The following table gives mean nearest-neighbour distance and surface energy for 9 films that contain nickel. These are calculated values, obtained with MACE 0.3.16 at the MACE-MPA-0 level.

<table>
<tr><th>crystal</th><th>crystal structure</th><th>film</th><th>mean nearest-neighbour distance (Å)</th><th>surface energy (J/m²)</th></tr>
<tr><td>Ni3Sn(100)</td><td>Pmmn</td><td>4.3 Å</td><td>2.5284</td><td>1.260</td></tr>
<tr><td>CoNiB2(100)</td><td>Pmn2_1</td><td>5.9 Å</td><td>1.9273</td><td>2.566</td></tr>
<tr><td>InNi2Sb(100)</td><td>Pmn2_1</td><td>5.7 Å</td><td>2.5655</td><td>0.953</td></tr>
<tr><td>Ta2Ni3(110)</td><td>P4/nmm</td><td>4.4 Å</td><td>2.4644</td><td>1.891</td></tr>
<tr><td>TiNiO3(0001)</td><td>R-3</td><td>4.6 Å</td><td>1.8297</td><td>1.911</td></tr>
<tr><td>NiIrSn4(101)</td><td>P4/mmm</td><td>14.5 Å</td><td>2.7120</td><td>0.636</td></tr>
<tr><td>CoNiPd(11-20)</td><td>P3m1</td><td>6.6 Å</td><td>2.4304</td><td>1.798</td></tr>
<tr><td>TiNi3(0001)</td><td>P6_3/mmc</td><td>10.4 Å</td><td>2.5032</td><td>1.955</td></tr>
<tr><td>NiPtSiGe(010)</td><td>P2_1/m</td><td>3.6 Å</td><td>2.3067</td><td>1.008</td></tr>
</table>

A larger mean nearest-neighbour distance tends to go with a lower surface energy, although not in every case. TiNi3(0001) and NiPtSiGe(010) are an exception: the mean nearest-neighbour distance of TiNi3(0001) is larger (2.5032 Å against 2.3067 Å), but its surface energy of 1.955 J/m² is higher than that of NiPtSiGe(010) (1.008 J/m²). NiIrSn4(101) shows the largest mean nearest-neighbour distance in the table, at 2.7120 Å, whilst TiNiO3(0001) shows the smallest, at 1.8297 Å.